Mean nearest-neighbour distance and surface energy of films that contain lutetium

For 17 films that contain lutetium, we calculated the mean nearest-neighbour distance and surface energy with PBEsol, running VASP 6.6.1. Here is what came out.

| crystal | crystal structure | film | mean nearest-neighbour distance (Å) | surface energy (J/m²) |
|---|---|---|---|---|
| LuBi(001) | rock salt | 12.3 Å | 3.035 | 0.6 |
| Lu3NiPt2Bi3(010) | Imm2 | 13.7 Å | 2.732 | 1.2 |
| LuAlNiRe(110) | F-43m | 8.9 Å | 2.546 | 1.4 |
| LuSe(110) | rock salt | 7.8 Å | 2.739 | 1.0 |
| LiLu2Pt(110) | Heusler | 4.8 Å | 2.781 | 1.1 |
| LaLuCO(11-20) | R3m | 5.3 Å | 2.238 | 1.8 |
| LuInCu2(110) | Heusler | 4.6 Å | 2.709 | 1.4 |
| Lu2MgGa(110) | Heusler | 10.0 Å | 3.012 | 1.1 |
| CsLuS2(11-20) | P6_3/mmc | 7.9 Å | 2.749 | 0.5 |
| LuZnInNi(110) | F-43m | 9.1 Å | 2.669 | 1.2 |
| LuN(001) | rock salt | 7.0 Å | 2.281 | 1.3 |
| LuNi4As2(001) | P4_2/mnm | 7.4 Å | 2.385 | 1.8 |
| LuTe(10-10) | NiAs type | 10.4 Å | 2.919 | 0.7 |
| LuNi2B2C(100) | I4/mmm | 6.9 Å | 1.814 | 2.6 |
| LuSc2N3(10-10) | P-3m1 | 5.6 Å | 2.012 | 3.4 |
| LuTiN2(110) | P4/mmm | 4.5 Å | 2.089 | 1.3 |
| BaLu2Zr(11-20) | P-6m2 | 3.5 Å | 3.230 | 1.0 |

The mean nearest-neighbour distance is largest for BaLu2Zr(11-20) and smallest for LuNi2B2C(100), with values of 3.230 Å and 1.814 Å. On the whole, the mean nearest-neighbour distance goes down as the surface energy goes up, although some crystals may not fit the trend. Compare BaLu2Zr(11-20) with CsLuS2(11-20). The surface energy is higher for BaLu2Zr(11-20) (1.0 J/m² against 0.5 J/m²), but the mean nearest-neighbour distance of BaLu2Zr(11-20) is larger (3.230 Å against 2.749 Å).